Computed values of density of states near the Fermi level, density, Fermi velocity and mean nearest-neighbour distance for crystals that contain yttrium

Listed below are the density of states near the Fermi level, density, Fermi velocity and mean nearest-neighbour distance of 6 crystals that contain yttrium. None of the values is taken from experiment: each was calculated with PBE, with VASP 6.6.1 used for the runs.

```
crystal  structure  DOS within 0.2 eV of the Fermi level (states/eV per atom)  density (g/cm³)  mean Fermi velocity (×10⁵ m/s)  mean nearest-neighbour distance (Å)
YHfRu2      P4/mmm                                                       0.41            10.65                            6.81                               2.8380
YAg2        I4/mmm                                                       0.43             7.77                            5.56                               3.0450
YAg      CsCl type                                                       0.66             6.76                            5.39                               3.1551
YAuTeO        P3m1                                                       0.31             7.60                            2.96                               2.4284
LaY      NiAs type                                                       1.49             5.41                            2.70                               3.6610
YCoC2         Amm2                                                       0.40             5.92                            2.28                               1.8331
```

- The density and the Fermi velocity are seen to rise together in most cases, so that crystals with a higher density tend to show a higher Fermi velocity.
- Exceptions do occur. For YAuTeO, a density of 7.60 g/cm³ is found together with a Fermi velocity of 2.96 ×10⁵ m/s, and for YAg, a density of 6.76 g/cm³ together with a Fermi velocity of 5.39 ×10⁵ m/s. Thus YAuTeO has the higher density, but its Fermi velocity is lower.
- Of the crystals listed, YHfRu2 has the highest density (10.65 g/cm³), while LaY has the lowest density (5.41 g/cm³).